**Data set on crystals that contain sodium, with Poisson's ratio, mean nearest-neighbour distance, elastic constant C12 and shear modulus**

Listed are 13 crystals that contain sodium with their Poisson's ratio, mean nearest-neighbour distance, elastic constant C12 and shear modulus, as calculated in MACE with MACE-MPA-0.

| crystal | Poisson's ratio | mean nearest-neighbour distance (Å) | C12 (GPa) | shear modulus (GPa) |
|---|---|---|---|---|
| NaPb3 (Cu3Au type) | 0.3382 | 3.48 | 27.0 | 12.1 |
| NaNbO3 (cubic perovskite) | 0.2730 | 2.17 | 76.1 | 93.7 |
| NaLuBiI (P4/mmm) | 0.2726 | 3.11 | 39.4 | 18.8 |
| KNa2PS4 (I-42m) | 0.3208 | 2.41 | 13.0 | 9.4 |
| NaCl (rock salt) | 0.2255 | 2.86 | 9.7 | 13.9 |
| NaPt2S3 (R-3m) | 0.3584 | 2.48 | 37.6 | 12.7 |
| Na2LiSbO4 (P-6m2) | 0.3852 | 2.09 | 89.0 | 15.2 |
| NaLiGeTeO6 (R3) | 0.2532 | 1.98 | 80.2 | 30.1 |
| Na3IO (Pm-3m) | 0.1926 | 2.58 | 21.4 | 26.4 |
| NaLi3TiSe4 (P-43m) | 0.3594 | 2.53 | 13.5 | 7.3 |
| NaTiTa2O6 (Fm-3m) | 0.3534 | 2.16 | 93.6 | 63.2 |
| Na2GaInS4 (I-4) | 0.3356 | 2.45 | 24.7 | 12.2 |
| Na2Li2TaNb3O12 (R3) | 0.2806 | 1.98 | 48.8 | 47.7 |

A tendency showed between shear modulus and elastic constant C12: the two mostly rose together. Against this tendency, NaCl had a higher shear modulus than NaPb3 (13.9 GPa and 12.1 GPa) but a lower elastic constant C12 (9.7 GPa and 27.0 GPa).